Results for crystals of space group Pmm2: density and volume per atom

Below are 17 crystals of space group Pmm2 with their density and volume per atom. All values were calculated with PBE in VASP 6.6.1. With PBE, volumes usually come out slightly too large, so the densities are slightly underestimated.

```
crystal      density (g/cm³)  volume per atom (Å³)
Lu2Ga3In3               8.61                 21.78
AlBSbN                  4.85                 14.85
Zn6B2C3O3               4.95                 11.92
Zr2HfTiO8               6.68                 11.13
Au5PdSn2               14.52                 19.00
ZrCo6Mo                 9.11                 12.32
Nb3VCN3                 7.60                 10.47
In5PdSn2                7.53                 25.31
KTiTeO                  3.47                 27.56
Ni3Cu2AgBi2            10.57                 16.29
SiGe                    3.81                 21.92
IrRu3                  14.76                 13.93
SiC                     3.10                 10.74
AlGa3As2P2              4.18                 22.22
MnNi4Pt2Ru             12.54                 12.93
Ge4Te2SeS               5.46                 24.99
FeCoNi3Pt3             13.97                 13.02
```

- KTiTeO has the largest volume per atom in the table, at 27.56 Å³, and Nb3VCN3 the smallest, at 10.47 Å³.
- The volume per atom and the density seem to vary quite independently of each other in these crystals.
- To get the density, divide the mean atomic mass by the volume per atom. Using u and Å³, the conversion factor to g/cm³ is 1.6605.